This table covers 13 crystals that contain indium. Their formation energy and maximum zone-centre phonon frequency without LO shift were calculated in VASP at the LDA level.

```
crystal            formation energy (eV/atom)  max. phonon at Γ, no LO shift (cm⁻¹)
InCuSn2 (P4/mmm)                         0.22                                 144.0
In2SbN (P-4m2)                           0.13                                 452.6
GaInSb2 (P3m1)                          -0.07                                 213.9
In6Sb2As3P (Pmm2)                       -0.14                                 292.8
AlIn2SbAs2 (Imm2)                       -0.19                                 332.3
InTe (P6_3/mmc)                         -0.27                                 207.7
Al2InBP4 (Pm)                           -0.29                                 645.5
InBN2 (P-4m2)                           -0.30                                 896.7
Al2InP3 (P3m1)                          -0.46                                 442.2
InAlN2 (R-3m)                           -0.70                                 623.1
Sc2InN3 (I4/mmm)                        -1.51                                 583.0
AlGaIn2O6 (P-6m2)                       -2.39                                 745.1
ScInO3 (R3c)                            -2.91                                 642.7
```

In this set, the formation energy is highest for InCuSn2 (0.22 eV/atom) and lowest for ScInO3 (-2.91 eV/atom). Across the table, maximum zone-centre phonon frequency without LO shift and formation energy mostly move in opposite directions, a higher maximum zone-centre phonon frequency without LO shift usually meaning a lower formation energy. Despite a maximum zone-centre phonon frequency without LO shift of 452.6 cm⁻¹, higher than the 207.7 cm⁻¹ of InTe, In2SbN has a formation energy of 0.13 eV/atom, which is higher than the -0.27 eV/atom of InTe. Al2InBP4 is another exception: its maximum zone-centre phonon frequency without LO shift of 645.5 cm⁻¹ is higher than the 583.0 cm⁻¹ of Sc2InN3, yet its formation energy of -0.29 eV/atom is higher than the -1.51 eV/atom of Sc2InN3.